# Calculated ionisation energy and minimum direct gap of sheets that contain molybdenum

Listed below are 13 sheets that contain molybdenum, each with its ionisation energy and minimum direct gap as calculated with HSE06@PBE in GPAW. Before these calculations, the structures were relaxed with another method, PBE+D3(BJ).

| crystal | form | ionisation energy (eV) | minimum direct gap (eV) |
|---|---|---|---|
| WMoTe4 | single layer | 4.9 | 1.67 |
| WMoSe4 | 5 layers | 5.0 | 1.60 |
| MoTeS | 4 layers | 5.3 | 1.85 |
| WMoS4 | 3 layers | 5.4 | 2.10 |
| MoSe2 | turned 180°, Se over Se | 5.4 | 2.18 |
| WMo2Se4S2 | single layer | 5.5 | 2.19 |
| W2MoSe2S4 | single layer | 5.7 | 2.33 |
| WMo2Se2S4 | single layer | 5.7 | 2.29 |
| W2MoS6 | single layer | 6.0 | 2.44 |
| WMo3S8 | single layer | 6.0 | 2.41 |
| WMoO4 | 2 layers | 6.7 | 2.32 |
| Ta2Mo2O11 | 2 layers | 9.8 | 4.41 |
| ZrMo2O8 | single layer | 10.0 | 5.19 |

The minimum direct gap ranges from 1.60 eV for WMoSe4 to 5.19 eV for ZrMo2O8. Broadly, the minimum direct gap and the ionisation energy move in the same direction: the larger the one, the higher the other, with some exceptions. For W2MoS6, the minimum direct gap of 2.44 eV exceeds the 2.32 eV of WMoO4, yet its ionisation energy is lower, 6.0 eV against 6.7 eV, contrary to the trend.